The density and volume per atom of crystals of two elements

The following data cover 10 crystals of two elements. Their density and volume per atom were calculated with PBE, using VASP 6.6.1. Unlike the other values, the mean atomic mass is fixed by the formula and was not calculated.

```
crystal	density (g/cm³)	volume per atom (Å³)	mean atomic mass (u)
YV (CsCl type)	5.39	21.56	69.9
B3P2 (Fmmm)	3.18	9.87	18.9
Dy2Ti (antifluorite)	6.81	30.31	124.3
Tl2Ru (R-3m)	12.53	22.53	169.9
TiTa4 (P6/mmm)	9.11	28.14	154.3
Li2B (Immm)	1.47	9.27	8.2
MgS (C2/m)	1.95	23.98	28.2
GeSe5 (P-6m2)	5.56	23.28	77.9
VSi2 (Cmcm)	4.50	13.17	35.7
CdCl (P4/mmm)	4.41	27.82	73.9
```

- Of the crystals listed, Tl2Ru has the highest density (12.53 g/cm³) and Li2B the lowest density (1.47 g/cm³).
- Where the mean atomic mass is higher, the density is generally higher too.
- MgS is an exception: its mean atomic mass is higher than that of B3P2 (28.2 u against 18.9 u), yet its density is lower (1.95 g/cm³ against 3.18 g/cm³).
- With a volume per atom of 23.98 Å³ against 9.87 Å³ for B3P2, MgS ends up the less dense of the pair despite its heavier atoms. Because density is mean atomic mass divided by volume per atom, the extra room accounts for this entirely.